Each row of the table belongs to one of 12 crystals that contain molybdenum and gives mean nearest-neighbour distance, longitudinal speed of sound and Poisson's ratio, calculated with EAM in LAMMPS.

```
crystal,structure,mean nearest-neighbour distance (Å),longitudinal speed of sound (km/s),Poisson's ratio
Ta2Co9Mo,R3m,2.55,4.9,0.37
TaCo6Mo,P4/mmm,2.58,4.9,0.37
Ta5Mo,Cmmm,2.82,4.4,0.34
Ta5Mo3,R32,2.66,4.8,0.33
TiMo2,cubic Laves,2.80,5.8,0.31
TiTaMo6,P4/mmm,2.75,6.0,0.30
TaMo7,C2/m,2.73,6.1,0.30
TaW2Mo,C2/c,2.76,5.1,0.30
TaW5Mo2,I4/mmm,2.75,5.2,0.29
TiMo3,Pm-3n,2.61,6.6,0.29
W6Mo,C2/m,2.74,5.3,0.28
W6Mo,R-3,2.74,5.3,0.28
```

Of the crystals in the table, Ta5Mo has the largest mean nearest-neighbour distance, 2.82 Å, and Ta2Co9Mo the smallest mean nearest-neighbour distance, 2.55 Å. The mean nearest-neighbour distance does not follow the Poisson's ratio in any clear way across these crystals.